Computed work function, band gap, surface energy and mean nearest-neighbour distance of films with (11-20) faces that contain magnesium

Calculations with PBE in VASP supplied the work function, band gap, surface energy and mean nearest-neighbour distance shown for the 8 films with (11-20) faces that contain magnesium in this table.

| crystal | crystal structure | film | work function (eV) | band gap (eV) | surface energy (J/m²) | mean nearest-neighbour distance (Å) |
|---|---|---|---|---|---|---|
| CaMg(11-20) | R-3m | 14.8 Å | 2.7 | 0.00 | 0.48 | 3.39 |
| MgZrN2(11-20) | R-3m | 4.8 Å | 3.5 | 0.00 | 2.75 | 2.17 |
| MgPb(11-20) | R-3m | 7.1 Å | 3.5 | 0.00 | 0.43 | 3.02 |
| MgAl(11-20) | R-3m | 9.2 Å | 3.5 | 0.00 | 0.70 | 2.88 |
| MgIn2N2(11-20) | R-3m | 6.7 Å | 4.1 | 0.00 | 0.99 | 2.15 |
| MgB2(11-20) | P6/mmm | 7.7 Å | 4.4 | 0.00 | 2.44 | 1.93 |
| Mg2Sb3(11-20) | P-3m1 | 7.2 Å | 4.5 | 0.00 | 0.37 | 2.88 |
| MgSnN2(11-20) | P-6m2 | 7.5 Å | 4.6 | 0.00 | 0.98 | 2.12 |

The mean nearest-neighbour distance and the work function largely move against each other, and a smaller work function is found mostly among the crystals whose mean nearest-neighbour distance is larger. Among the crystals that break the pattern are Mg2Sb3(11-20) and MgIn2N2(11-20), where a larger mean nearest-neighbour distance for Mg2Sb3(11-20) (2.88 Å against 2.15 Å) goes with a larger work function (4.5 eV against 4.1 eV). At 3.39 Å, the mean nearest-neighbour distance of CaMg(11-20) is the largest listed, whereas that of MgB2(11-20), at 1.93 Å, is the smallest.